### Calculated density of states near the Fermi level and maximum atomic spin moment of films that contain iridium

For this entry we calculated the density of states near the Fermi level and maximum atomic spin moment of 7 films that contain iridium, using PBE as implemented in SIESTA 5.4.2.

```
crystal,crystal structure,film,DOS within 0.2 eV of the Fermi level (states/eV per atom),max. spin moment of an atom (μB)
Co4Ir(001),C2/m,5.4 Å,1.39,1.8
Co2Ir4P3(111),–,"10 Å, Co at the surface",0.89,1.2
IrSnO4(100),Cmmm,13.3 Å,0.50,0.4
MnIrSi(010),Pnma,7.7 Å,0.58,3.9
AlCoPtIr(110),–,"8 Å, Pt at the surface",1.21,1.4
Co3Ir(0001),P6_3/mmc,6.2 Å,1.30,1.7
NiIr2(0001),CdI2 type,12.8 Å,1.45,0.5
```

Of all the entries, MnIrSi(010) has the largest maximum atomic spin moment, at 3.9 μB, and IrSnO4(100) has the smallest, at 0.4 μB. As far as this table goes, the density of states near the Fermi level and the maximum atomic spin moment are not related in any obvious way.